Below are 10 arsenic-doped crystals. Their change in volume per atom, substitution energy and distance to the site's neighbours come from calculations with PBE, run in VASP.

<table>
<tr><th>crystal</th><th>crystal structure</th><th>defect</th><th>change in volume (%)</th><th>substitution energy (eV)</th><th>mean distance to neighbours (Å)</th></tr>
<tr><td>Mg6HgSn</td><td>P4/mmm</td><td>As-doped, cell of 32 atoms</td><td>-1.462</td><td>-0.3</td><td>3.131</td></tr>
<tr><td>Si7Ge2C3</td><td>Cm</td><td>As-doped, cell of 36 atoms</td><td>0.339</td><td>0.0</td><td>2.394</td></tr>
<tr><td>Si3Sn</td><td>R3</td><td>As-doped, cell of 24 atoms</td><td>-1.425</td><td>0.1</td><td>2.561</td></tr>
<tr><td>Si3Ge2</td><td>Cm</td><td>As-doped, cell of 30 atoms</td><td>0.398</td><td>0.6</td><td>2.485</td></tr>
<tr><td>CoSi2</td><td>fluorite</td><td>As-doped, cell of 24 atoms</td><td>1.060</td><td>0.8</td><td>2.337</td></tr>
<tr><td>Mg2Ge</td><td>antifluorite</td><td>As-doped, cell of 24 atoms</td><td>0.035</td><td>-0.5</td><td>2.847</td></tr>
<tr><td>AlP</td><td>zinc blende</td><td>As-doped, cell of 32 atoms</td><td>0.743</td><td>0.3</td><td>2.455</td></tr>
<tr><td>SiGe3</td><td>P3m1</td><td>As-doped, cell of 36 atoms</td><td>0.940</td><td>0.3</td><td>2.548</td></tr>
<tr><td>SrLi2HfGe2</td><td>P-62m</td><td>As-doped, cell of 36 atoms</td><td>0.050</td><td>-0.9</td><td>2.632</td></tr>
<tr><td>Si4SnC5</td><td>R3m</td><td>As-doped, cell of 30 atoms</td><td>4.713</td><td>2.5</td><td>2.284</td></tr>
</table>

Compare the columns for change in volume per atom and substitution energy. Where the change in volume per atom is larger, the substitution energy is mostly higher too. As-doped SrLi2HfGe2 and As-doped Mg6HgSn go against this tendency. As-doped SrLi2HfGe2 has the larger change in volume per atom of the two (0.050 % and -1.462 %), but its substitution energy of -0.9 eV is lower than that of As-doped Mg6HgSn, which is -0.3 eV. The 6 crystals that contain silicon have a mean substitution energy of 0.7 eV. For the rest, the mean is -0.3 eV.

We treat the defects as neutral. Each energy assumes that atoms are exchanged with the pure elements.